A survey of crystals of space group P-6m2: computed c-axis product of resistivity and mean free path and Debye temperature

Calculations with the unnamed plane-wave code at the PBEsol level supply the c-axis product of resistivity and mean free path and Debye temperature of the 9 crystals of space group P-6m2 assembled in the table.

| crystal | c-axis product of resistivity and mean free path (×10⁻¹⁶ Ω m²) | elastic Debye temperature (K) |
|---|---|---|
| GaAg2Au | 13.797 | 216.76 |
| InCuAg2 | 10.066 | 220.54 |
| Ag2AuPd | 13.125 | 235.86 |
| BaAlGa | 41.540 | 257.42 |
| LaAlGa | 23.980 | 349.96 |
| VW2N3 | 7.258 | 632.41 |
| NbW2CN2 | 12.974 | 656.49 |
| V2CN | 4.153 | 695.55 |
| TiV2CN2 | 19.470 | 927.36 |

Within this table, the c-axis product of resistivity and mean free path and the Debye temperature show no clear relation to each other. Although the c-axis products of resistivity and mean free path of Ag2AuPd (13.125 ×10⁻¹⁶ Ω m²) and NbW2CN2 (12.974 ×10⁻¹⁶ Ω m²) are almost equal, their Debye temperatures differ markedly, at 235.86 K and 656.49 K. The 4 crystals that contain nitrogen have a mean Debye temperature of 727.95 K, compared with 256.11 K for the remainder. The highest Debye temperature in the set belongs to TiV2CN2 (927.36 K), and the lowest to GaAg2Au (216.76 K).